# Values of net spin moment per atom and Fermi velocity for a set of crystals that contain cobalt

Below are the net spin moment per atom and Fermi velocity of 8 crystals that contain cobalt, all calculated with PBEsol in FLEUR. The crystal structures were relaxed with PBE before these calculations.

| crystal | net moment per atom (μB) | mean Fermi velocity (×10⁵ m/s) |
|---|---|---|
| CoNiCu2 (Pmm2) | 0.493 | 2.5 |
| AlCo (WC type) | 0.313 | 4.4 |
| CoRh (CsCl type) | 1.577 | 3.0 |
| Co3Cu (I4/mmm) | 1.276 | 2.5 |
| Co3Rh (P-6m2) | 1.424 | 3.1 |
| CoPd (C2/m) | 1.109 | 2.6 |
| Co3Rh (Cu3Au type) | 1.484 | 2.8 |
| Co2IrRu (C2/m) | 0.638 | 3.3 |

As far as this table goes, knowing the net spin moment per atom tells you little about the Fermi velocity.